### Computed volume per atom and density of states near the Fermi level: crystals that contain nitrogen

For this exercise we took 10 crystals that contain nitrogen and calculated their volume per atom and density of states near the Fermi level with PBE, using SIESTA. The results are in the table. The mean atomic mass depended only on the formula, so it was not part of the calculated results.

| crystal | mean atomic mass (u) | volume per atom (Å³) | DOS within 0.2 eV of the Fermi level (states/eV per atom) |
|---|---|---|---|
| In3As2N (Immm) | 85 | 20.62 | 0.3 |
| Ta2NbN3 (P-6m2) | 83 | 10.96 | 0.1 |
| ZrHf2C2N (P3m1) | 81 | 12.52 | 0.2 |
| TaNbN2 (C2/m) | 75 | 10.95 | 0.3 |
| TiWN2 (P4/mmm) | 65 | 10.00 | 0.5 |
| HfTiNbN3 (I4mm) | 60 | 10.92 | 0.4 |
| NbCrN (P4/nmm) | 53 | 11.28 | 0.4 |
| Ga4AsN3 (R3m) | 49 | 14.55 | 0.1 |
| Sn2NClF4 (Pmmm) | 45 | 21.44 | 0.7 |
| Ti2MoN3 (P-3m1) | 39 | 9.81 | 0.5 |

We also compared the volume per atom with the density of states near the Fermi level, but in this table the two showed no clear relation.

Whether all of these crystals can be made was not something these calculations revealed. Some of them are found only on paper.